**The maximum shift of a host atom, defect formation energy and maximum gap near the Fermi level of point defects in crystals that contain oxygen**

In the table below are the maximum shift of a host atom, defect formation energy and maximum gap near the Fermi level of 7 point defects in crystals that contain oxygen. These values were not taken from elsewhere but calculated by us with PBE in VASP.

| crystal | crystal structure | defect | max. shift of a host atom (Å) | defect formation energy (eV) | max. gap near the Fermi level (eV) |
|---|---|---|---|---|---|
| HfSnO4 | Cmmm | Hf-on-Sn antisite, cell of 24 atoms | 0.0 | -5.568 | 2.4 |
| GeSnO4 | Cmmm | Sn-on-Ge antisite, cell of 24 atoms | 0.1 | 0.000 | 1.0 |
| ZrHfTi2O8 | I-4 | Zr-on-Ti antisite (site 2 of 2), cell of 24 atoms | 0.2 | -0.769 | 3.2 |
| Na2SO4 | Fddd | S vacancy, cell of 27 atoms | 0.2 | 13.510 | 2.1 |
| AlInO3 | R3c | Al-on-In antisite, cell of 40 atoms | 0.2 | -3.108 | 2.4 |
| Mg4SnPbO8 | F-43m | Mg vacancy, cell of 27 atoms | 0.2 | 8.947 | 0.5 |
| Ba2ZrTiO6 | Fm-3m | O interstitial, cell of 31 atoms | 0.8 | 1.494 | 2.3 |

In most cases, the crystals whose maximum gap near the Fermi level is larger are those whose defect formation energy is lower. The comparison between the Zr-on-Ti antisite in ZrHfTi2O8 and the Hf-on-Sn antisite in HfSnO4 runs the other way. Although the maximum gap near the Fermi level of the Zr-on-Ti antisite in ZrHfTi2O8 is larger, at 3.2 eV against 2.4 eV, its defect formation energy is higher, at -0.769 eV against -5.568 eV. The largest maximum gap near the Fermi level in the table belongs to the Zr-on-Ti antisite in ZrHfTi2O8 (3.2 eV), and the smallest to the Mg vacancy in Mg4SnPbO8 (0.5 eV). Each defect is treated as neutral, and its energy is calculated for atoms exchanged with the pure elements.